The table covers 14 crystals of space group R3m. Its columns give the minimum optical phonon frequency, density and mean nearest-neighbour distance, as calculated with PET-MAD-S 1.6 in UPET.

```
crystal      min. optical phonon at Γ (cm⁻¹)  density (g/cm³)  mean nearest-neighbour distance (Å)
Al2In3As2P3                               37            4.333                                 2.48
ZrSiC2                                   156            4.437                                 1.97
Ga2SbP                                    61            4.965                                 2.44
B4Sb2PN                                  -67            5.082                                 1.93
TiVC                                     257            5.118                                 2.04
Ga4InSb3As2                               32            5.462                                 2.58
GaInSb2                                   41            5.551                                 2.70
VGe2B                                     40            6.171                                 2.29
Sn3Pb4Se2S5                              -29            6.682                                 2.97
YGa2InN4                                -142            7.250                                 2.23
BaHfBiP                                   80            8.032                                 2.90
Hg2PH                                   -336            8.771                                 2.13
Y2PdPtBi2                                 59            9.965                                 2.88
TiWCO                                    126           10.090                                 2.09
```

No clear link between the minimum optical phonon frequency and the density appears in these data. The mean minimum optical phonon frequency is 180 cm⁻¹ for the 3 crystals that contain carbon. It is -20 cm⁻¹ for the rest. The phonon frequencies are given in the table. Any negative entry is an imaginary frequency. Such a frequency indicates that the structure is not stable in this form.